## The volume per atom, minimum direct gap and density of crystals that contain titanium

Calculations with PBEsol in VASP supplied the volume per atom, minimum direct gap and density for the 14 crystals that contain titanium listed here. Unlike the other columns, the mean atomic mass was not calculated but derived from each formula.

```
crystal,volume per atom (Å³),minimum direct gap (eV),mean atomic mass (u),density (g/cm³)
MgTiSb2S6 (R3),21.56,0.808,50.81,3.913
LaTiAgO4 (I4mm),12.79,2.197,51.23,6.652
SrCaTi2O6 (Imm2),11.47,2.267,31.94,4.622
TiSn3O8 (C2/m),11.76,2.085,44.33,6.262
Sc2Ti2O7 (Fd-3m),10.60,2.271,27.06,4.240
TiGeO4 (I-4m2),11.06,2.633,30.75,4.617
TiNbSbO6 (P-1),12.16,2.294,39.84,5.442
ZrHf2TiS8 (I-42m),19.63,0.676,62.71,5.305
ZrHf2TiSe8 (I-4),22.86,0.220,93.99,6.826
ZrTiSi2O8 (Pm),18.84,4.266,26.94,2.374
CdTiO3 (Pmc2_1),10.97,2.372,41.65,6.306
TiGeO4 (P312),21.40,4.079,30.75,2.386
TiSi3C4 (R3m),10.96,1.544,22.52,3.412
TiSiO4 (Imm2),21.07,3.964,23.32,1.839
```

- Broadly speaking, mean atomic mass and density increase together in this table.
- The tendency does not hold everywhere. For MgTiSb2S6, the mean atomic mass is 50.81 u, above the 31.94 u of SrCaTi2O6, but the density of MgTiSb2S6, 3.913 g/cm³, is lower than that of SrCaTi2O6, 4.622 g/cm³.
- The lower density of MgTiSb2S6 compared with SrCaTi2O6 follows entirely from the space its atoms occupy: 21.56 Å³ per atom, against 11.47 Å³. This outweighs their greater mass.